**Table of density of states near the Fermi level, change in volume per atom and distance to the site's neighbours for point defects in crystals that contain germanium**

Listed below are 7 point defects in crystals that contain germanium. For each, the density of states near the Fermi level, change in volume per atom and distance to the site's neighbours were calculated with TPSS, using VASP 6.6.1.

| crystal | crystal structure | defect | DOS within 0.4 eV of the Fermi level (states/eV per atom) | change in volume (%) | mean distance to neighbours (Å) |
|---|---|---|---|---|---|
| Si8Ge7C | Amm2 | 14.3% As | 0.135 | -0.40 | 2.41 |
| WMoSi2Ge2 | P4mm | 25% Ga | 0.249 | -0.05 | 2.68 |
| W5Si8Ge2 | I4mm | 20% Nb | 0.201 | 1.38 | 2.69 |
| WMoSi3Ge | P4mm | 16.7% In, +0.75% biaxial strain in the (001) plane | 0.271 | 3.65 | 2.73 |
| Ti2SiGe | Pmma | 25% Sb | 0.719 | 3.74 | 2.74 |
| Si6GeC5 | Pmm2 | 20% B | 0.064 | 3.83 | 2.03 |
| GeSb2Te2Se2 | R-3m | Br-doped, cell of 28 atoms | 0.322 | 4.29 | 3.31 |

The density of states near the Fermi level mostly rises with the distance to the site's neighbours. Crystals with a larger distance to the site's neighbours usually show a higher density of states near the Fermi level. W5Si8Ge2 with 20% Nb and WMoSi2Ge2 with 25% Ga go against this tendency. W5Si8Ge2 with 20% Nb has the larger distance to the site's neighbours of the two (2.69 Å against 2.68 Å). Yet its density of states near the Fermi level is lower (0.201 states/eV per atom against 0.249 states/eV per atom). The highest density of states near the Fermi level in the table belongs to Ti2SiGe with 25% Sb, at 0.719 states/eV per atom. The lowest belongs to Si6GeC5 with 20% B, at 0.064 states/eV per atom. The distance to the site's neighbours is almost equal for W5Si8Ge2 with 20% Nb (2.69 Å) and Ti2SiGe with 25% Sb (2.74 Å). The density of states near the Fermi level is 0.201 states/eV per atom for W5Si8Ge2 with 20% Nb and 0.719 states/eV per atom for Ti2SiGe with 25% Sb.